## Calculated maximum gap near the Fermi level and maximum atomic spin moment of point defects in crystals that contain magnesium

We calculate the maximum gap near the Fermi level and maximum atomic spin moment of 15 point defects in crystals that contain magnesium. We use LDA and run the calculations in SIESTA 5.4.2. The table below shows the results. PBE provides the relaxed structures. The calculations here start from them.

| crystal | crystal structure | defect | max. gap near the Fermi level (eV) | max. spin moment of an atom (μB) |
|---|---|---|---|---|
| Mg2SnO4 | Imma | In-doped, cell of 28 atoms | 2.4 | 0.23 |
| MgZnSn2O6 | R3 | Sn vacancy (site 1 of 2), cell of 39 atoms | 1.5 | 0.54 |
| MgZn2CdO4 | Pm | Au-doped, cell of 32 atoms | 0.5 | 0.33 |
| MgZnO2 | Cm | Mg vacancy (site 3 of 4), cell of 31 atoms | 1.7 | 0.43 |
| Mg2ZnCl6 | – | Se-doped, sheet, cell of 27 atoms | 3.7 | 0.70 |
| MgZn4O5 | Cm | Zn vacancy (site 4 of 4), cell of 29 atoms | 1.4 | 0.32 |
| MgO | I4/mmm | N-doped, +0.8% biaxial strain in the (001) plane, cell of 54 atoms | 3.5 | 0.57 |
| CaMg2S3O12 | P6_3/m | Li-doped, cell of 36 atoms | 5.4 | 0.06 |
| MgZnSeS | Pmm2 | 12.5% As | 1.2 | 0.55 |
| Mg2TiO4 | spinel | Ti vacancy, cell of 27 atoms | 2.5 | 0.82 |
| Mg3MnTe4 | P-4m2 | Te vacancy (next to 4 Mg), cell of 31 atoms | 1.1 | 4.45 |
| CaMgAsBr | Pmm2 | Mg vacancy, cell of 31 atoms | 0.8 | 0.70 |
| CsMgCl3 | P6_3/mmc | Cs interstitial, cell of 31 atoms | 3.9 | 0.41 |
| BaSr2MgGe2O8 | P-3m1 | P-doped, cell of 28 atoms | 2.0 | 0.60 |
| MgZn5O6 | P3m1 | P-doped, cell of 36 atoms | 0.3 | 0.47 |

In this table the maximum atomic spin moment and the maximum gap near the Fermi level show no clear relation. The maximum gap near the Fermi level of Li-doped CaMg2S3O12 is 5.4 eV. This is the largest value here. The smallest value belongs to P-doped MgZn5O6, at 0.3 eV.